## Calculated densities of states near the Fermi level of crystals with the half-Heusler structure

Calculated densities of states near the Fermi level (method r2SCAN, code VASP 6.6.1) are tabulated for 15 crystals with the half-Heusler structure. Structure relaxation was done separately, with PBEsol, before these calculations. No calculation is involved in the mean atomic mass. It is fixed by the formula.

| crystal | mean atomic mass (u) | DOS within 0.2 eV of the Fermi level (states/eV per atom) |
|---|---|---|
| NiCuSi | 50.1 | 0.462 |
| MgNiP | 38.0 | 0.504 |
| DyNiSb | 114.3 | 2.433 |
| LiMgSb | 51.0 | 0.161 |
| ErNiSb | 115.9 | 2.064 |
| LuHgSn | 164.8 | 0.577 |
| MgNiSb | 68.3 | 0.461 |
| YAuPb | 164.4 | 0.054 |
| MgAgSb | 84.6 | 0.120 |
| MnNiSb | 78.5 | 0.256 |
| PtMoSi | 106.4 | 1.216 |
| AlCoCu | 49.8 | 1.199 |
| MgNiBi | 97.3 | 0.468 |
| NiMoSi | 60.9 | 0.466 |
| ZnCuAs | 67.9 | 0.059 |

Density of states near the Fermi level and mean atomic mass show no consistent trend with respect to each other here. The density of states near the Fermi level ranges from 0.054 states/eV per atom for YAuPb to 2.433 states/eV per atom for DyNiSb. A similar density of states near the Fermi level does not imply a similar mean atomic mass: PtMoSi has 1.216 states/eV per atom and 106.4 u, AlCoCu has 1.199 states/eV per atom and 49.8 u.